A table of mean nearest-neighbour distance and band gap for single layers

The table below lists the mean nearest-neighbour distance and band gap of 11 single layers, all calculated with BLYP in VASP.

```
crystal       mean nearest-neighbour distance (Å)  band gap (eV)
Ge                                         2.4291          0.000
WMoSe3S                                    2.5217          1.256
W3MoSe6S2                                  2.5197          1.307
ZrSnN2Cl2                                  2.3642          1.317
HfSiTe                                     2.8218          0.000
Si                                         2.2686          0.000
HfSnN2Cl2                                  2.3555          1.411
ZrHfSn2N4Cl4                               2.3596          1.360
Mo2Se3S                                    2.5165          1.219
W2Se3S                                     2.5207          1.363
C                                          1.4289          0.000
```

Sorting the table by band gap does not put the mean nearest-neighbour distance into any recognisable order.